## Computed values of change in volume per atom and distance to the site's neighbours for tin-doped crystals that contain nitrogen

Listed here are the change in volume per atom and distance to the site's neighbours of 12 tin-doped crystals that contain nitrogen, each value calculated with PBE in Quantum ESPRESSO.

```
crystal     crystal structure                      defect  change in volume (%)  mean distance to neighbours (Å)
In4AsN3                 P-43m  Sn-doped, cell of 32 atoms                   4.7                             2.87
ZrHfCN                    R3m  Sn-doped, cell of 28 atoms                   0.7                             2.35
NbWCN                    P3m1  Sn-doped, cell of 36 atoms                   1.6                             2.31
ZrHf3N4                 Pm-3m  Sn-doped, cell of 32 atoms                   1.3                             2.30
Sc2AlN3                P4/nmm  Sn-doped, cell of 48 atoms                   1.2                             2.22
AlN                 rock salt  Sn-doped, cell of 32 atoms                   5.5                             2.21
Sc3AlN4                  R-3m  Sn-doped, cell of 32 atoms                   2.2                             2.21
TiN                 rock salt  Sn-doped, cell of 32 atoms                   2.4                             2.17
InN               zinc blende  Sn-doped, cell of 32 atoms                   0.3                             2.12
Al3InN4                    Pm  Sn-doped, cell of 32 atoms                   0.8                             2.12
Al3Ga2InN6               P3m1  Sn-doped, cell of 36 atoms                   2.6                             2.12
Ga3In5N8                  P-4  Sn-doped, cell of 32 atoms                   2.5                             2.11
```

Sorting the crystals by distance to the site's neighbours does not bring their change in volume per atom into any recognisable order. I would point to Sn-doped InN and Sn-doped Ga3In5N8, whose distance to the site's neighbours is 2.12 Å and 2.11 Å, nearly the same, while the change in volume per atom is 0.3 % for Sn-doped InN and 2.5 % for Sn-doped Ga3In5N8. Of the crystals listed, Sn-doped In4AsN3 has the largest distance to the site's neighbours (2.87 Å) and Sn-doped Ga3In5N8 the smallest distance to the site's neighbours (2.11 Å).